This table lists 17 crystals of three elements. For each one it gives the volume per atom and minimum direct gap. All values were calculated with PBEsol in GPAW.

```
crystal          structure  volume per atom (Å³)  minimum direct gap (eV)
TeH2O3                  P1                  11.0                     3.60
MgZn3O4                 Cm                  11.8                     1.24
MgPbN2                R-3m                  12.3                     0.58
KTaO3     cubic perovskite                  12.7                     2.71
ScBiO3    cubic perovskite                  13.0                     1.01
SrZrO3                P4mm                  14.1                     3.63
PbSb2O6              P-31m                  14.6                     2.39
MgCd2O3               P3m1                  14.6                     0.21
B3SbAs2               P3m1                  15.0                     1.58
Na2HCl                R-3m                  18.2                     4.00
LiTaS3                 R3c                  18.6                     0.55
GaAuS3                  Cc                  20.9                     0.39
NaCuTe              P4/nmm                  22.0                     0.65
Si5Ge6Sn             P-4m2                  22.5                     0.22
KInSe2              I4/mcm                  27.5                     1.76
TlAsI4                Cmmm                  40.5                     0.47
Cs3I2Br             P4/mmm                  43.3                     3.87
```

For the volume per atom, the two ends are Cs3I2Br at 43.3 Å³ and TeH2O3 at 11.0 Å³. Sort by the volume per atom and look at the minimum direct gap. It jumps around. No clear relation. There are 7 crystals here that contain oxygen. On average their volume per atom is 13.1 Å³, against 24.1 Å³ for the remaining ones.